Calculated with TPSS in VASP 6.6.1: density of states near the Fermi level and Fermi velocity for 11 crystals that contain molybdenum. All structures had been relaxed with r2SCAN before these calculations. Mean atomic mass is not a calculated result. It follows from the formula.

| crystal | structure | mean atomic mass (u) | DOS within 0.2 eV of the Fermi level (states/eV per atom) | mean Fermi velocity (×10⁵ m/s) |
|---|---|---|---|---|
| AlMoN2 | P3m1 | 37.74 | 0.756 | 2.296 |
| TiMo | Cmme | 71.91 | 1.419 | 2.877 |
| TiMoSiC | R3m | 45.98 | 0.767 | 3.433 |
| ZrMoN2 | R-3m | 53.80 | 0.520 | 4.824 |
| TiMoCN | R3m | 42.46 | 0.390 | 5.271 |
| WMoN2 | Imm2 | 76.95 | 0.522 | 5.883 |
| NbMo | R-3m | 94.43 | 0.878 | 5.886 |
| NbMo | Cmme | 94.43 | 0.652 | 6.141 |
| NbMo | Cmmm | 94.43 | 0.630 | 7.484 |
| NbW2Mo | P2/m | 139.13 | 0.418 | 7.590 |
| NbMo | CsCl type | 94.43 | 0.578 | 8.458 |

Crystals with a higher mean atomic mass mostly have a higher Fermi velocity, with some exceptions. One exception: the mean atomic mass of TiMo is higher than that of TiMoCN, 71.91 u against 42.46 u, yet its Fermi velocity, 2.877 ×10⁵ m/s, is lower than 5.271 ×10⁵ m/s. The 5 crystals that contain niobium have a mean Fermi velocity of 7.112 ×10⁵ m/s, the rest 4.097 ×10⁵ m/s.